## A table of crystals of three elements with their density and volume per atom

Calculations with PET-OMat-S in UPET 0.3.1 give the density and volume per atom for the 16 crystals of three elements in the table below. Unlike the other columns, the mean atomic mass needs no calculation of this kind, since the formula alone fixes it.

\begin{tabular}{lrrrr}
\hline
crystal & structure & mean atomic mass (u) & density (g/cm³) & volume per atom (Å³) \\
\hline
K3I2Br & P-3m1 & 75.2 & 2.9 & 43.38 \\
Al3GaSb4 & P3m1 & 79.7 & 4.4 & 30.19 \\
NaAuPb & Fmmm & 142.4 & 9.2 & 25.57 \\
AlIn3P4 & P-4m2 & 61.9 & 4.1 & 24.87 \\
MgCdGe & half-Heusler & 69.8 & 5.1 & 22.76 \\
YAuGe & P6\_3mc & 119.5 & 9.4 & 21.22 \\
AlGa3P4 & R3m & 45.0 & 3.6 & 20.87 \\
Zr2HfS6 & Immm & 61.5 & 5.0 & 20.36 \\
Si2SnC & Pmn2\_1 & 46.7 & 4.3 & 18.12 \\
TaNbAl6 & P4/mmm & 54.5 & 5.6 & 16.01 \\
Y2Si2O7 & P2\_1/c & 31.5 & 4.0 & 13.20 \\
Al2CoCu & P-6m2 & 44.1 & 5.6 & 12.99 \\
Fe2CoRh & Cmcm & 68.4 & 9.0 & 12.60 \\
Sc2BC2 & I4/mmm & 24.9 & 3.5 & 11.90 \\
GeSn3O8 & Cmmm & 46.4 & 6.5 & 11.88 \\
Ga3AlN4 & Pc & 36.5 & 5.3 & 11.46 \\
\hline
\end{tabular}

The volume per atom is largest for K3I2Br, at 43.38 Å³, and smallest for Ga3AlN4, at 11.46 Å³. There is a tendency for the mean atomic mass and the volume per atom to rise together: crystals with a higher mean atomic mass usually have a larger volume per atom. One exception: Fe2CoRh has a higher mean atomic mass than AlGa3P4 (68.4 u against 45.0 u), while its volume per atom is smaller (12.60 Å³ against 20.87 Å³).